Here we collect bulk modulus and volume per atom of 7 crystals that contain nitrogen, each value calculated with r2SCAN+D3(BJ) using the unnamed code.

| crystal | structure | bulk modulus (GPa) | volume per atom (Å³) |
|---|---|---|---|
| ScN | rock salt | 218.49 | 11.243 |
| YSc2AlN4 | I4/mmm | 207.55 | 11.480 |
| Sc4CN3 | Pm-3m | 203.13 | 11.573 |
| YScInN3 | P3m1 | 191.07 | 12.720 |
| Sc2CN | P4/mmm | 187.98 | 11.920 |
| ScGa2N3 | Cm | 175.91 | 12.242 |
| Au2C2SN2O | Pm | 16.06 | 17.580 |

The bulk modulus is highest for ScN (218.49 GPa) and lowest for Au2C2SN2O (16.06 GPa). The bulk modulus and the volume per atom tend to move in opposite directions: a higher bulk modulus usually comes with a smaller volume per atom. Not every pair follows the pattern. For YScInN3 and Sc2CN, the bulk moduli are 191.07 GPa and 187.98 GPa, so YScInN3 has the higher bulk modulus, yet the volumes per atom are 12.720 Å³ and 11.920 Å³, and the volume per atom of YScInN3 is the larger one. Mean bulk modulus: 135.72 GPa for the 3 crystals that contain carbon, 198.25 GPa for all others.